**Band gaps of crystals of space group Cmc2_1**

We calculated the band gaps of 14 crystals of space group Cmc2_1 with PBE, using Quantum ESPRESSO, and collected the results in the table below. The mean atomic mass is not a calculated result. It follows from the formula.

```
crystal  mean atomic mass (u)  band gap (eV)
CsKSe3                  81.78            0.8
GaIn2N3                 56.90            0.2
Zn2CdS3                 56.56            1.7
Zn2CdO3                 48.53            0.2
BaCuF4                  46.14            0.0
TaAlO4                  45.32            3.4
BaMnF4                  44.71            1.9
Si2As2O                 44.40            1.2
SiSb2O5                 43.95            2.6
ScNbO4                  33.64            3.0
Ti2SN2                  31.16            1.3
CaMgF4                  23.40            6.7
Al3PN2                  23.32            2.6
LiSi2N3                 17.52            5.1
```

The range of band gap runs from 0.0 eV for BaCuF4 up to 6.7 eV for CaMgF4. As a rule, a larger band gap comes with a lower mean atomic mass here, with some exceptions.

TaAlO4 and Ti2SN2 run the other way. The band gap of TaAlO4, at 3.4 eV, is larger than the 1.3 eV of Ti2SN2, yet the mean atomic mass of TaAlO4 is higher, at 45.32 u against 31.16 u. Likewise, CsKSe3 has a larger band gap than BaCuF4, at 0.8 eV against 0.0 eV, and still a higher mean atomic mass, at 81.78 u against 46.14 u. Expect PBE band gaps to be on the small side compared with measured values.